The numbers in this table are calculated, not measured: band gap, ionisation energy and electron affinity for 6 sheets that contain tin, from r2SCAN runs in GPAW. Before these calculations, all structures had been relaxed with r2SCAN+D3(BJ).

| crystal | form | band gap (eV) | ionisation energy (eV) | electron affinity (eV) |
|---|---|---|---|---|
| SnSe2 | turned 180°, Se over Se | 1.0 | 6.3 | 5.316 |
| PtSnS4 | 2 layers | 1.3 | 6.3 | 5.092 |
| Hf2SnS6 | 2 layers | 1.4 | 6.9 | 5.538 |
| Pt2SnSe4S2 | 2 layers | 1.5 | 6.0 | 4.555 |
| GeSnS4 | 2 layers | 1.6 | 6.1 | 4.500 |
| SnS2 | 4 layers | 1.9 | 7.0 | 5.157 |

Of all crystals in the table, SnS2 has the highest ionisation energy (7.0 eV) and Pt2SnSe4S2 the lowest ionisation energy (6.0 eV). In most cases the crystal with the larger electron affinity also has the higher ionisation energy. SnSe2 and SnS2 don't fit this. The electron affinity of SnSe2 is larger (5.316 eV vs. 5.157 eV), but its ionisation energy of 6.3 eV is lower than the 7.0 eV of SnS2.